Below you'll find lattice parameter b and volume per atom for 8 crystals of space group P2/m that contain fluorine. These are calculated values (PBE, run in GPAW).

```
crystal     b (Å)  volume per atom (Å³)
Mn3ZnF8    3.3051                  13.3
Mn2ZnCoF8  3.2763                  12.9
SrCuF3     3.9873                  21.5
CdCuF3     3.5946                  17.4
ZnCo3F8    3.2235                  12.1
MgCuF3     3.1406                  13.4
CaCuF3     3.6631                  18.1
Na5AgF6    3.3440                  13.5
```

There is a general tendency for the lattice parameter b to be larger where the volume per atom is larger, with some exceptions. MgCuF3 doesn't fit that tendency. Its volume per atom is larger than that of Mn2ZnCoF8 (13.4 Å³ against 12.9 Å³), yet its lattice parameter b is smaller (3.1406 Å against 3.2763 Å). The largest volume per atom here belongs to SrCuF3, at 21.5 Å³. The smallest volume per atom belongs to ZnCo3F8, at 12.1 Å³. As a rule, PBE gives slightly larger volumes than measured, and so slightly lower densities.